## Band gap and mean nearest-neighbour distance of crystals of two elements

We calculated the band gap and mean nearest-neighbour distance of 10 crystals of two elements. The method was AM05+U. The program was VASP. The results are collected in the table below. The average atomic mass is given for reference. It follows from the formula of each crystal.

<table>
<tr><th>crystal</th><th>mean atomic mass (u)</th><th>band gap (eV)</th><th>mean nearest-neighbour distance (Å)</th></tr>
<tr><td>Fe3O4 (Fd-3m)</td><td>33.08</td><td>0.0</td><td>1.929</td></tr>
<tr><td>ErGa3 (Cu3Au type)</td><td>94.11</td><td>0.0</td><td>2.947</td></tr>
<tr><td>In2O3 (P-4m2)</td><td>55.53</td><td>0.0</td><td>2.198</td></tr>
<tr><td>Al2O3 (P-4m2)</td><td>20.39</td><td>0.3</td><td>1.942</td></tr>
<tr><td>TiO2 (P4_2/mnm)</td><td>26.62</td><td>2.3</td><td>1.975</td></tr>
<tr><td>GeO2 (P3_121)</td><td>34.88</td><td>3.1</td><td>1.776</td></tr>
<tr><td>ZrO2 (P4_2/mnm)</td><td>41.07</td><td>3.6</td><td>2.099</td></tr>
<tr><td>TiO2 (P3_121)</td><td>26.62</td><td>3.6</td><td>1.829</td></tr>
<tr><td>SiO2 (P4_2/mnm)</td><td>20.03</td><td>5.4</td><td>1.766</td></tr>
<tr><td>SiO2 (P3_121)</td><td>20.03</td><td>5.8</td><td>1.619</td></tr>
</table>

The mean nearest-neighbour distance and the band gap tend to move in opposite directions. Where the mean nearest-neighbour distance is larger, the band gap is usually smaller. A few crystals may not follow this. Here is one exception. The mean nearest-neighbour distance of ZrO2 is 2.099 Å, and that of Fe3O4 is 1.929 Å. So ZrO2 has the larger mean nearest-neighbour distance. But the band gap of ZrO2 is larger: 3.6 eV, compared with 0.0 eV for Fe3O4.